Calculated maximum zone-centre phonon frequency without LO shift, formation energy and bulk modulus for crystals of space group I4/m

The table below lists the maximum zone-centre phonon frequency without LO shift, formation energy and bulk modulus of 6 crystals of space group I4/m, calculated with PBEsol in Quantum ESPRESSO 7.5.

\begin{tabular}{lrrr}
\hline
crystal & max. phonon at Γ, no LO shift (cm⁻¹) & formation energy (eV/atom) & bulk modulus (GPa) \\
\hline
Tl2Te5 & 152 & -0.01 & 19.36 \\
In2Te5 & 188 & -0.19 & 20.32 \\
B2Te5 & 631 & 0.23 & 27.73 \\
Ba2ZrPbO6 & 716 & -2.60 & 140.90 \\
Sr2ScVO6 & 798 & -3.08 & 163.08 \\
YSc4N5 & 568 & -2.02 & 200.33 \\
\hline
\end{tabular}

The bulk modulus ranges from 19.36 GPa for Tl2Te5 to 200.33 GPa for YSc4N5. The formation energy and the bulk modulus tend to run in opposite directions: where the formation energy is higher, the bulk modulus is usually lower. Compare B2Te5 and Tl2Te5: the formation energy is 0.23 eV/atom for B2Te5 and -0.01 eV/atom for Tl2Te5, so B2Te5 has the higher formation energy. Its bulk modulus, however, is higher: 27.73 GPa against 19.36 GPa. Of the crystals in the table, 3 contain tellurium. Their mean bulk modulus is 22.47 GPa, against 168.10 GPa for the others.